For each of 9 crystals of space group C2/m, the mean nearest-neighbour distance, density of states near the Fermi level and density were calculated with rev-vdW-DF2 in VASP and entered in the table below.

| crystal | mean nearest-neighbour distance (Å) | DOS within 0.2 eV of the Fermi level (states/eV per atom) | density (g/cm³) |
|---|---|---|---|
| NbSnS4 | 2.50 | 0.415 | 4.4 |
| Nb2PdS6 | 2.41 | 0.170 | 4.7 |
| NbSnSe4 | 2.64 | 0.435 | 6.0 |
| TiSn2Te6 | 2.87 | 0.634 | 6.4 |
| WSn2Se6 | 2.62 | 0.524 | 6.7 |
| NbSnTe4 | 2.84 | 0.425 | 6.7 |
| Hf2TiSe6 | 2.62 | 0.158 | 6.8 |
| PtMoTe4 | 2.72 | 0.499 | 8.6 |
| Ta2Mo3 | 2.71 | 0.555 | 13.1 |

The density of states near the Fermi level and the mean nearest-neighbour distance broadly go together: crystals whose density of states near the Fermi level is higher mostly have a larger mean nearest-neighbour distance. An exception is WSn2Se6: its density of states near the Fermi level is higher than that of NbSnTe4 (0.524 states/eV per atom against 0.425 states/eV per atom), yet its mean nearest-neighbour distance is smaller (2.62 Å against 2.84 Å). No monotonic trend in the density of states near the Fermi level emerges down the group: NbSnS4 0.415 states/eV per atom, NbSnSe4 0.435 states/eV per atom, NbSnTe4 0.425 states/eV per atom.